The volume per atom and density of states near the Fermi level in this table belong to 10 crystals of space group Cm and result from calculations with PBEsol in VASP.

```
crystal       volume per atom (Å³)  DOS within 0.2 eV of the Fermi level (states/eV per atom)
WMoAs2P2                    15.600                                                      0.185
Al5Ni2Cu2Rh                 13.452                                                      0.359
Al5Cu4Au                    14.353                                                      0.222
PtTeS                       21.342                                                      0.512
Rb2Cu2Br3Cl3                25.674                                                      0.658
Si5GeC2                     15.101                                                      0.279
Al5CoNi                     13.617                                                      0.523
IrRu4                       13.464                                                      0.774
CdCu2PbTeS3                 23.525                                                      0.289
Ni3Ag2Sn2                   16.227                                                      0.614
```

IrRu4 has the highest density of states near the Fermi level in the table, 0.774 states/eV per atom, and WMoAs2P2 has the lowest, 0.185 states/eV per atom. Knowing the volume per atom of a crystal here tells you little about its density of states near the Fermi level.